## Minimum direct gap, density and mean nearest-neighbour distance of crystals that contain oxygen

For this table we took 9 crystals that contain oxygen and ran TM calculations in VASP to get their minimum direct gap, density and mean nearest-neighbour distance. We did not compute the mean atomic mass. We just read it off the chemical formula.

```
crystal           minimum direct gap (eV)  mean atomic mass (u)  density (g/cm³)  mean nearest-neighbour distance (Å)
In2O3 (R3m)                          0.93                    56              6.8                               2.1332
CaPbO3 (R-3)                         1.78                    59              6.7                               2.1962
In2Ge2O7 (C2/m)                      2.12                    44              5.6                               1.8257
Ba2ZrTiO6 (P4mm)                     2.52                    51              6.1                               2.1531
ScVO4 (Cmcm)                         3.11                    27              3.4                               1.7826
VAlO4 (Cmcm)                         3.16                    24              3.7                               1.7501
VGaO4 (Cmcm)                         3.24                    31              4.5                               1.7642
Ta2O5 (C2/c)                         3.46                    63              8.7                               1.8928
La2MgSiO6 (R-3)                      3.99                    43              6.4                               1.9656
```

As a tendency rather than a strict rule, the crystals with the higher mean atomic masses also had the higher densities. Take CaPbO3 and In2O3. CaPbO3 had a higher mean atomic mass (59 u vs. 56 u) but a lower density (6.7 g/cm³ vs. 6.8 g/cm³), which went against the trend. Ta2O5 stood out with the highest density of the set, 8.7 g/cm³, and ScVO4 with the lowest density, 3.4 g/cm³.